**Crystals of four elements: band gap and effective electron mass**

We calculated the band gap and effective electron mass of 10 crystals of four elements with revPBE+D3(BJ), using GPAW. The results are collected in the table. The structures used here had been relaxed beforehand with PBE. The column for mean atomic mass came from the formula alone, not from the calculations.

| crystal | structure | band gap (eV) | mean atomic mass (u) | electron mass (mₑ) |
|---|---|---|---|---|
| CsKSn2I6 | P4/mmm | 0.52 | 117 | 0.10 |
| CaCdAsBr | Pmm2 | 1.18 | 77 | 0.26 |
| Mg2ZnCdO4 | Pm | 1.29 | 36 | 0.26 |
| Si2GeSnO8 | Pm | 2.06 | 31 | 0.31 |
| Li6AgBiO6 | R-3m | 0.68 | 32 | 0.33 |
| LuAlGa2S6 | R3 | 1.16 | 53 | 0.40 |
| CsLi6BiO6 | R-3m | 1.59 | 34 | 0.45 |
| NaLi6BiO6 | R-3m | 1.51 | 26 | 0.48 |
| RbLi6BiO6 | R-3m | 1.61 | 31 | 0.49 |
| KLi6BiO6 | R-3m | 1.63 | 28 | 0.52 |

- Crystals with a larger effective electron mass mostly had a lower mean atomic mass, though not in every case.
- An exception to this was found in CsLi6BiO6 compared with Si2GeSnO8: 0.45 mₑ against 0.31 mₑ for the effective electron mass, which is larger for CsLi6BiO6, but 34 u against 31 u for the mean atomic mass, which is higher for CsLi6BiO6.
- Along NaLi6BiO6 0.48 mₑ, KLi6BiO6 0.52 mₑ, RbLi6BiO6 0.49 mₑ, CsLi6BiO6 0.45 mₑ, with one element stepping down its group, the effective electron mass changed direction along the way.